Results for crystals of space group I-4 that contain tellurium: Grüneisen parameter, heat capacity at 300 K, Poisson's ratio and elastic constant C13

The Grüneisen parameter, heat capacity at 300 K, Poisson's ratio and elastic constant C13 shown here for 11 crystals of space group I-4 that contain tellurium come from PBEsol calculations run in VASP 6.6.1.

| crystal | Grüneisen parameter at 300 K | isobaric heat capacity at 300 K (J/(K·mol of atoms)) | Poisson's ratio | C13 (GPa) |
|---|---|---|---|---|
| ZnAl2Te4 | 0.647 | 23.53 | 0.247 | 26.33 |
| ZnIn2Te4 | 0.649 | 24.38 | 0.262 | 21.45 |
| Al2CdTe4 | 0.611 | 23.61 | 0.261 | 25.03 |
| ZnGa2Te4 | 0.678 | 24.17 | 0.244 | 26.32 |
| LiIn2AgTe4 | 0.552 | 23.95 | 0.338 | 28.67 |
| GaInCdTe4 | 0.686 | 24.37 | 0.264 | 22.04 |
| In2HgTe4 | 0.649 | 24.51 | 0.270 | 21.17 |
| ZnGaInTe4 | 0.668 | 24.28 | 0.260 | 22.32 |
| HfSnTe4 | 0.436 | 24.43 | 0.309 | 13.42 |
| Tl2CdTe4 | 0.595 | 24.61 | 0.280 | 19.89 |
| In2CdTe4 | 0.635 | 24.46 | 0.268 | 21.01 |

With 0.338, LiIn2AgTe4 has the highest Poisson's ratio listed, while ZnGa2Te4 has the lowest at 0.244. Grüneisen parameter and Poisson's ratio tend to move in opposite directions here: a higher Poisson's ratio mostly comes with a smaller Grüneisen parameter. Against the tendency, GaInCdTe4 has a higher Poisson's ratio than ZnAl2Te4 (0.264 against 0.247) and still a Grüneisen parameter that is larger, 0.686 against 0.647. The comparison of In2HgTe4 with Al2CdTe4 gives one more exception. Here In2HgTe4 shows the higher Poisson's ratio, 0.270 against 0.261, whereas its Grüneisen parameter of 0.649 is larger than the value of 0.611 for Al2CdTe4. The 4 crystals that contain zinc have a mean Poisson's ratio of 0.253, the others one of 0.284.